### A survey of crystals of space group Im-3m by calculated elastic constant C44, elastic constant C11, elastic constant C12 and minimum optical phonon frequency

Listed below are 8 crystals of space group Im-3m, each with its elastic constant C44, elastic constant C11, elastic constant C12 and minimum optical phonon frequency as calculated with PET-OMat-S in UPET 0.3.1.

```
crystal,C44 (GPa),C11 (GPa),C12 (GPa),min. optical phonon at Γ (cm⁻¹)
Al4RhIr3,121.6,318.9,168.33,122
Al3Ni4Sn,92.4,186.9,129.75,86
Fe5W3,107.0,241.1,199.05,79
Ga4NiIr3,69.5,204.8,189.30,75
NiAu4,50.1,125.7,104.13,29
Mn7Co,109.3,129.9,128.51,14
FeAu7,48.8,124.8,136.56,-26
Mn3Ni5,119.8,144.9,162.44,-60
```

- As a rule, the minimum optical phonon frequency tends to be higher where the elastic constant C11 is higher.
- One exception is Mn3Ni5: its elastic constant C11 is higher than that of NiAu4 (144.9 GPa against 125.7 GPa), yet its minimum optical phonon frequency, -60 cm⁻¹, is lower than that of NiAu4, 29 cm⁻¹.
- Of the crystals listed, Al4RhIr3 has the highest minimum optical phonon frequency, 122 cm⁻¹, and Mn3Ni5 the lowest, -60 cm⁻¹.

In the table of phonon frequencies, negative entries stand for imaginary frequencies, and an imaginary frequency indicates that the structure is not stable in this form.